### Films that contain barium: mean nearest-neighbour distance and surface energy

This table gives calculated values of the mean nearest-neighbour distance and surface energy for 11 films that contain barium. The calculations used SevenNet-l3i5 as implemented in SevenNet.

```
crystal,crystal structure,film,mean nearest-neighbour distance (Å),surface energy (J/m²)
Ba2LaTaO6(010),C2/m,12.1 Å,2.171,0.942
BaGaCu2(11-20),R-3m,4.3 Å,2.707,0.655
BaAu5(10-10),P6/mmm,12.0 Å,2.874,0.596
Ba2CuO3(010),Immm,8.2 Å,2.162,0.588
BaNiCuAs2(100),I-4m2,4.2 Å,2.453,0.526
BaPd2As2(100),I4/mmm,6.7 Å,2.702,0.511
Ba2Si3Ge(010),Imm2,9.4 Å,2.687,0.460
BaPtSb(11-20),P-6m2,4.5 Å,2.782,0.397
Ba2Bi2Se3O2(010),C2/m,8.3 Å,2.416,0.388
BaO(001),rock salt,11.0 Å,2.615,0.298
BaFe2S3(110),Cmcm,20.3 Å,2.334,0.177
```

The largest mean nearest-neighbour distance in the table belongs to BaAu5(10-10) (2.874 Å), the smallest to Ba2CuO3(010) (2.162 Å). The surface energy does not follow the mean nearest-neighbour distance in any clear way for these crystals. A similar mean nearest-neighbour distance does not guarantee a similar surface energy. Ba2LaTaO6(010) (2.171 Å) and Ba2CuO3(010) (2.162 Å) are close in mean nearest-neighbour distance, yet their surface energy is 0.942 J/m² and 0.588 J/m².